### Calculated change in volume per atom and distance to the site's neighbours for point defects in crystals that contain carbon

Below are the change in volume per atom and distance to the site's neighbours of 7 point defects in crystals that contain carbon, all calculated with SevenNet-l3i5 in SevenNet 0.13.0.

```
crystal,crystal structure,defect,change in volume (%),mean distance to neighbours (Å)
HfC,rock salt,12.5% W,-2.5,2.24
Si4GeSnC4,Cm,"P-doped, cell of 30 atoms",-0.5,1.85
Ta4NbC5,I4/mmm,10% N,-0.4,2.25
ZrSiC2,P6_3mc,"Al-doped, cell of 32 atoms",0.7,2.13
Nb3Mo3C5N,P31m,11.1% Bi,2.0,2.49
TaAlSiC,R3m,25% Ag,3.0,2.48
Ti8C5,R-3m,"Se-doped, cell of 26 atoms",6.6,2.47
```

The largest distance to the site's neighbours belongs to Nb3Mo3C5N with 11.1% Bi (2.49 Å), while P-doped Si4GeSnC4 has the smallest (1.85 Å). Broadly speaking, a crystal with a larger change in volume per atom also has a larger distance to the site's neighbours, but the pattern is not strict.

Against this, Se-doped Ti8C5 has a larger change in volume per atom than Nb3Mo3C5N with 11.1% Bi (6.6 % against 2.0 %), while its distance to the site's neighbours is smaller: 2.47 Å against 2.49 Å. The 3 crystals that contain silicon have a mean distance to the site's neighbours of 2.15 Å, and the others one of 2.36 Å.